### Computed values of maximum zone-centre phonon frequency without LO shift, formation energy and Poisson's ratio for crystals of four elements

For 10 crystals of four elements, the maximum zone-centre phonon frequency without LO shift, formation energy and Poisson's ratio were calculated with MACE-MPA-0 using MACE. The results are collected in the following table. The mean atomic mass listed in the table is not a calculated result. It follows directly from the chemical formula.

<table>
<tr><th>crystal</th><th>structure</th><th>max. phonon at Γ, no LO shift (cm⁻¹)</th><th>formation energy (eV/atom)</th><th>mean atomic mass (u)</th><th>Poisson's ratio</th></tr>
<tr><td>Sr2TiReO6</td><td>Fm-3m</td><td>730.58</td><td>−2.738</td><td>50.5</td><td>0.306</td></tr>
<tr><td>V2Ga2Fe3Co</td><td>R3m</td><td>264.10</td><td>−0.278</td><td>58.5</td><td>0.296</td></tr>
<tr><td>Al3Ga2AsP4</td><td>Imm2</td><td>434.19</td><td>−0.521</td><td>41.9</td><td>0.294</td></tr>
<tr><td>PtIrSiGe</td><td>Pm</td><td>367.64</td><td>−0.551</td><td>122.0</td><td>0.330</td></tr>
<tr><td>Ba2GePbO6</td><td>P4/mmm</td><td>633.08</td><td>−2.008</td><td>65.0</td><td>0.255</td></tr>
<tr><td>GaInB2N4</td><td>P2/m</td><td>1710.93</td><td>−0.371</td><td>32.8</td><td>0.340</td></tr>
<tr><td>SrMgCuAs2</td><td>P3m1</td><td>267.81</td><td>−0.659</td><td>65.1</td><td>0.277</td></tr>
<tr><td>Zn4B3SbO10</td><td>Cm</td><td>1324.66</td><td>−1.918</td><td>32.0</td><td>0.309</td></tr>
<tr><td>TiTaCN</td><td>P4/mmm</td><td>475.49</td><td>−1.094</td><td>63.7</td><td>0.259</td></tr>
<tr><td>NiPdPt2Si4</td><td>Pm</td><td>392.08</td><td>−0.608</td><td>83.5</td><td>0.319</td></tr>
</table>

Of the crystals in the table, GaInB2N4 has the highest maximum zone-centre phonon frequency without LO shift (1710.93 cm⁻¹) and V2Ga2Fe3Co the lowest (264.10 cm⁻¹). The mean atomic mass and the maximum zone-centre phonon frequency without LO shift tend to move in opposite directions: where the mean atomic mass is higher, the maximum zone-centre phonon frequency without LO shift is mostly lower. Comparing NiPdPt2Si4 with V2Ga2Fe3Co gives a counterexample. The mean atomic mass is higher for NiPdPt2Si4 (83.5 u against 58.5 u), while the maximum zone-centre phonon frequency without LO shift is higher (392.08 cm⁻¹ against 264.10 cm⁻¹). Likewise, Ba2GePbO6 does not follow the tendency when set beside Al3Ga2AsP4. Its mean atomic mass is higher (65.0 u against 41.9 u for Al3Ga2AsP4), and yet its maximum zone-centre phonon frequency without LO shift (633.08 cm⁻¹) is higher than that of Al3Ga2AsP4 (434.19 cm⁻¹).